**Point defects in crystals that contain selenium: defect formation energy and density of states near the Fermi level**

In this section I turn to 8 point defects in crystals that contain selenium. Their defect formation energy and density of states near the Fermi level, as listed below, come from calculations with rev-vdW-DF2 that I carried out in VASP.

```
crystal     crystal structure                                                defect  defect formation energy (eV)  DOS within 0.4 eV of the Fermi level (states/eV per atom)
HfTiSe4                 P-3m1                      O interstitial, cell of 25 atoms                          -2.0                                                       0.29
ZnSnPbSe3                P3m1                          Pb vacancy, cell of 23 atoms                           1.0                                                       0.20
TaMoSe4                 P-6m2           Se vacancy (next to 3 Mo), cell of 23 atoms                           3.3                                                       0.49
TiSnTe2Se2                 Pm  Se vacancy (next to 2 Sn and 1 Ti), cell of 23 atoms                           1.1                                                       0.52
PtSnSe4                  P2/m                          Pt vacancy, cell of 23 atoms                           2.6                                                       0.31
Ti2SeSO                 P-6m2             S vacancy (6-fold site), cell of 29 atoms                           4.5                                                       0.73
PtSeS                    P3m1            Pt vacancy (next to 6 S), cell of 35 atoms                           3.5                                                       0.35
ZrHfTeSe3                P3m1                   Hf-on-Zr antisite, cell of 24 atoms                           0.1                                                       0.20
```

On the whole, crystals with a higher defect formation energy also have a higher density of states near the Fermi level, although the rule is not without exceptions. A counterexample: the Pt vacancy in PtSeS (defect formation energy 3.5 eV, density of states near the Fermi level 0.35 states/eV per atom) and the Se vacancy in TiSnTe2Se2 (defect formation energy 1.1 eV, density of states near the Fermi level 0.52 states/eV per atom). The defect formation energy of the Pt vacancy in PtSeS is higher, yet its density of states near the Fermi level is lower. If I take only the 3 crystals that contain titanium, the mean density of states near the Fermi level comes to 0.51 states/eV per atom. The remaining crystals give a mean of 0.31 states/eV per atom. The defects are neutral, and their energies are for atoms exchanged with the pure elements.